**Computed ionisation energy and mean nearest-neighbour distance for films with (010) faces**

Listed below are 9 films with (010) faces together with their ionisation energy and mean nearest-neighbour distance, as calculated with PBE using GPAW.

| crystal | crystal structure | film | ionisation energy (eV) | mean nearest-neighbour distance (Å) |
|---|---|---|---|---|
| Mg2Cd3Te4Se(010) | Cm | 6.9 Å | 5.52 | 2.718 |
| SnPbTeS(010) | Cm | 6.6 Å | 4.46 | 2.736 |
| TlAgTe(010) | Pnma | 4.9 Å | 3.71 | 2.899 |
| BeCd2Se2S(010) | Imm2 | 12.3 Å | 5.43 | 2.351 |
| Ga2In3As5(010) | Cm | 6.4 Å | 4.95 | 2.561 |
| KYC4(010) | C2/m | 7.7 Å | 5.71 | 1.745 |
| MgSiP2(010) | Pna2_1 | 8.1 Å | 5.60 | 2.286 |
| NbAlO4(010) | Cmmm | 6.6 Å | 7.06 | 1.893 |
| AlB2N3(010) | Cm | 5.3 Å | 5.22 | 1.527 |

The mean nearest-neighbour distance and the ionisation energy tend to move in opposite directions: where the mean nearest-neighbour distance is larger, the ionisation energy is mostly lower. The comparison of MgSiP2(010) with AlB2N3(010) departs from the trend: the mean nearest-neighbour distance is 2.286 Å for MgSiP2(010) and 1.527 Å for AlB2N3(010), but the ionisation energy is 5.60 eV and 5.22 eV, so MgSiP2(010) has the higher value.